This step of the workflow collects the density and mean nearest-neighbour distance of 12 crystals that contain rhenium, each calculated with PET-OMat-S using UPET 0.3.1.

| crystal | density (g/cm³) | mean nearest-neighbour distance (Å) |
|---|---|---|
| Li12ReMoN8 (P-4m2) | 3.6 | 1.9764 |
| Mg2ReB6 (P6/mmm) | 6.0 | 1.9778 |
| Mn2Re2O7 (Fd-3m) | 7.4 | 2.0187 |
| CsRe2P2 (I4/mmm) | 8.1 | 2.6833 |
| TiRePb2O6 (Fm-3m) | 9.6 | 2.1648 |
| TaRe2Mo2P5 (Amm2) | 10.2 | 2.4593 |
| Ga2Re (P6_3/mmc) | 10.9 | 2.5282 |
| ZnNi2Re (Pmmm) | 12.2 | 2.5515 |
| AlRe2 (I4/mmm) | 15.3 | 2.6512 |
| TaNbRe2 (C2/m) | 16.3 | 2.7595 |
| ReW3 (R-3m) | 19.3 | 2.7405 |
| Pt9Re (P-6m2) | 20.7 | 2.7695 |

At 2.7695 Å, the mean nearest-neighbour distance of Pt9Re is the largest in this set, while Li12ReMoN8 has the smallest mean nearest-neighbour distance, 1.9764 Å. The density mostly follows the mean nearest-neighbour distance, so that a larger mean nearest-neighbour distance tends to come with a higher density. This does not hold for CsRe2P2 and Ga2Re. Although CsRe2P2 has the larger mean nearest-neighbour distance of the two (2.6833 Å against 2.5282 Å), its density is lower, at 8.1 g/cm³ against 10.9 g/cm³.